Calculated with DD-RSH-CAM in VASP: band gaps of 13 crystals of space group I-4. Geometries were taken from r2SCAN relaxations done before these calculations. The mean atomic mass is not a calculated result. It follows from the formula.

```json
[
  {"crystal": "YScV2O8", "mean atomic mass (u)": 30.3, "band gap (eV)": 5.3},
  {"crystal": "Na2AlGaS4", "mean atomic mass (u)": 33.9, "band gap (eV)": 5.2},
  {"crystal": "Na2CuPS4", "mean atomic mass (u)": 33.6, "band gap (eV)": 4.3},
  {"crystal": "Li2CuPS4", "mean atomic mass (u)": 29.6, "band gap (eV)": 4.2},
  {"crystal": "AlGaAg2S4", "mean atomic mass (u)": 55.1, "band gap (eV)": 3.3},
  {"crystal": "CuAg2PS4", "mean atomic mass (u)": 54.8, "band gap (eV)": 2.8},
  {"crystal": "MgZnAlCuTe4", "mean atomic mass (u)": 86.3, "band gap (eV)": 2.7},
  {"crystal": "MgCdSi2P4", "mean atomic mass (u)": 39.6, "band gap (eV)": 2.2},
  {"crystal": "AlGaAu2S4", "mean atomic mass (u)": 77.4, "band gap (eV)": 1.8},
  {"crystal": "AlGaTe5", "mean atomic mass (u)": 105.0, "band gap (eV)": 1.8},
  {"crystal": "AlGaCu2Te4", "mean atomic mass (u)": 91.8, "band gap (eV)": 1.8},
  {"crystal": "Cu2ZnSnS4", "mean atomic mass (u)": 54.9, "band gap (eV)": 1.7},
  {"crystal": "CuAu2PS4", "mean atomic mass (u)": 77.1, "band gap (eV)": 1.5}
]
```

Of all entries, YScV2O8 shows the largest band gap (5.3 eV) and CuAu2PS4 the smallest (1.5 eV). Sorting by band gap brings out an inverse trend. A larger band gap generally means a lower mean atomic mass.

The tendency does not always hold. For MgZnAlCuTe4, the band gap is larger than for Cu2ZnSnS4 (2.7 eV against 1.7 eV), and still its mean atomic mass is higher (86.3 u against 54.9 u). Also against the tendency: AlGaAg2S4 has a larger band gap than MgCdSi2P4 (3.3 eV and 2.2 eV), while its mean atomic mass is higher (55.1 u and 39.6 u).